The shear modulus, elastic constant C44 and bulk modulus of crystals of space group R3m as calculated

Below are 11 crystals of space group R3m with their shear modulus, elastic constant C44 and bulk modulus. All values are calculated, with PET-MAD-S 1.6 in UPET.

<table>
<tr><th>crystal</th><th>shear modulus (GPa)</th><th>C44 (GPa)</th><th>bulk modulus (GPa)</th></tr>
<tr><td>Zn4CdTeSe4</td><td>24.2</td><td>20.6</td><td>54</td></tr>
<tr><td>HgSnBi2</td><td>8.6</td><td>5.7</td><td>37</td></tr>
<tr><td>YSc2AlN4</td><td>134.8</td><td>137.6</td><td>191</td></tr>
<tr><td>TiMoN2</td><td>37.7</td><td>15.5</td><td>216</td></tr>
<tr><td>YSc2InN4</td><td>119.1</td><td>102.9</td><td>176</td></tr>
<tr><td>ScAl2InN4</td><td>144.6</td><td>134.2</td><td>229</td></tr>
<tr><td>YSc2GaN4</td><td>105.8</td><td>98.5</td><td>189</td></tr>
<tr><td>Al2GaInBP5</td><td>48.4</td><td>43.8</td><td>85</td></tr>
<tr><td>ZnRuP2</td><td>6.6</td><td>2.0</td><td>97</td></tr>
<tr><td>Zr2TaNb2N5</td><td>105.5</td><td>157.0</td><td>232</td></tr>
<tr><td>Mg3ZnTe3Se</td><td>15.0</td><td>11.4</td><td>40</td></tr>
</table>

The elastic constant C44 ranges from 2.0 GPa for ZnRuP2 to 157.0 GPa for Zr2TaNb2N5. I find that a higher shear modulus usually goes with a higher elastic constant C44 here. The tendency does not hold for YSc2InN4 and Zr2TaNb2N5. The shear modulus of YSc2InN4 is higher (119.1 GPa against 105.5 GPa), but its elastic constant C44 (102.9 GPa) is lower than that of Zr2TaNb2N5 (157.0 GPa). One element changes down its group in YSc2AlN4 137.6 GPa, YSc2GaN4 98.5 GPa, YSc2InN4 102.9 GPa, and the elastic constant C44 follows no single direction. Separating out the 6 crystals that contain nitrogen gives a mean elastic constant C44 of 107.6 GPa for them and 16.7 GPa for the rest.